## Change in volume per atom, density of states near the Fermi level and distance to the site's neighbours in point defects in crystals that contain carbon

Using VASP and r2SCAN, I worked out the change in volume per atom, density of states near the Fermi level and distance to the site's neighbours of 8 point defects in crystals that contain carbon. The results are gathered in the table.

| crystal | crystal structure | defect | change in volume (%) | DOS within 0.4 eV of the Fermi level (states/eV per atom) | mean distance to neighbours (Å) |
|---|---|---|---|---|---|
| WMo2C3 | P-6m2 | 12.5% Nb | 0.838 | 0.2 | 2.2338 |
| TaNb3C4 | Pm-3m | V-doped, cell of 32 atoms | -0.981 | 0.4 | 2.2100 |
| HfTi2CN2 | Immm | 10% Bi | 4.501 | 0.3 | 2.3616 |
| TaWSi2C4 | P3m1 | P-doped, cell of 32 atoms | 2.814 | 0.3 | 2.2910 |
| Si7C | P-43m | Li-doped, cell of 32 atoms | -0.602 | 0.2 | 2.0255 |
| Sc2BC2 | I4/mmm | Zr-doped, cell of 25 atoms | 0.013 | 0.3 | 2.3356 |
| Nb2CN | Imm2 | 12.5% B | 0.711 | 0.5 | 2.2739 |
| Hf2TiC3 | P-3m1 | Mo-doped, cell of 24 atoms | -0.322 | 0.2 | 2.2149 |

The change in volume per atom and the distance to the site's neighbours largely move in step: the larger the one, the larger the other, as a rule. The rule does not hold for WMo2C3 with 12.5% Nb compared with Zr-doped Sc2BC2. Its change in volume per atom is larger (0.838 % versus 0.013 %), but its distance to the site's neighbours is smaller (2.2338 Å versus 2.3356 Å). If I sort the table by change in volume per atom, HfTi2CN2 with 10% Bi comes out on top at 4.501 % and V-doped TaNb3C4 at the bottom at -0.981 %.